On the band gap, density and mean nearest-neighbour distance of crystals that contain barium

For 11 crystals that contain barium, the band gap, density and mean nearest-neighbour distance were calculated with optB88-vdW using SIESTA, and the results are gathered in the following table.

| crystal | structure | band gap (eV) | density (g/cm³) | mean nearest-neighbour distance (Å) |
|---|---|---|---|---|
| Ba2TiSnO6 | P4/mmm | 1.8 | 6.426 | 2.1905 |
| BaAgAs | P-6m2 | 0.0 | 6.295 | 2.9512 |
| Ba2TaRuO6 | P4/mmm | 0.0 | 7.935 | 2.1700 |
| BaSrNbBiO6 | I-4 | 2.4 | 6.620 | 2.1814 |
| Ba2N | R-3m | 0.0 | 4.808 | 2.7455 |
| BaTe | rock salt | 2.1 | 5.065 | 3.5150 |
| Ba2TiPbO6 | Fm-3m | 1.0 | 7.075 | 2.1988 |
| BaNaZrNbO6 | F-43m | 2.2 | 5.246 | 2.1987 |
| BaCl2 | fluorite | 5.6 | 3.521 | 3.1713 |
| Ba3AgN | P6_3/mmc | 0.0 | 5.357 | 2.9006 |
| BaRu2As2 | I4/mmm | 0.0 | 7.432 | 2.6699 |

- In most cases, a crystal whose mean nearest-neighbour distance is larger than that of another has the lower density of the two, though some pairs depart from this pattern.
- The comparison between BaRu2As2 and Ba2TiSnO6 does not fit this picture. The mean nearest-neighbour distance of BaRu2As2 is 2.6699 Å, larger than the 2.1905 Å of Ba2TiSnO6, but the density of BaRu2As2 is higher, at 7.432 g/cm³ compared with 6.426 g/cm³.
- The 5 crystals that contain oxygen have a mean density of 6.660 g/cm³, while the remaining ones have a mean of 5.413 g/cm³.
- Ba2TiPbO6 and BaNaZrNbO6 have nearly the same mean nearest-neighbour distance, 2.1988 Å and 2.1987 Å, yet their values of density differ clearly, at 7.075 g/cm³ and 5.246 g/cm³.
- Within this set, Ba2TaRuO6 has the highest density, at 7.935 g/cm³, whereas BaCl2 has the lowest density, at 3.521 g/cm³.